The 10 crystals of two elements in the table below are compared by their Young's modulus, bulk modulus and formation energy, which were computed with MACE 0.3.16 at the MACE-MPA-0 level.

| crystal | structure | Young's modulus (GPa) | bulk modulus (GPa) | formation energy (eV/atom) |
|---|---|---|---|---|
| GeAs3 | Im-3m | 112 | 77.68 | 0.111 |
| V7Cu | I4/mmm | 126 | 157.66 | 0.044 |
| NiPd | P4mm | 183 | 176.96 | 0.015 |
| Ru5Re3 | Pmm2 | 461 | 357.76 | -0.040 |
| NbMo | Cmme | 189 | 252.10 | -0.055 |
| Fe3Pt | Cu3Au type | 131 | 167.79 | -0.073 |
| NaSn3 | Cu3Au type | 37 | 42.01 | -0.114 |
| InS | rock salt | 47 | 52.93 | -0.399 |
| NbP | I4_1md | 277 | 201.76 | -0.977 |
| ZnO | P4_2/mnm | 85 | 113.78 | -1.542 |

The Young's modulus does not follow the formation energy in any obvious pattern across this set of crystals. Of all the crystals in the table, GeAs3 has the highest formation energy at 0.111 eV/atom, while ZnO has the lowest formation energy at -1.542 eV/atom.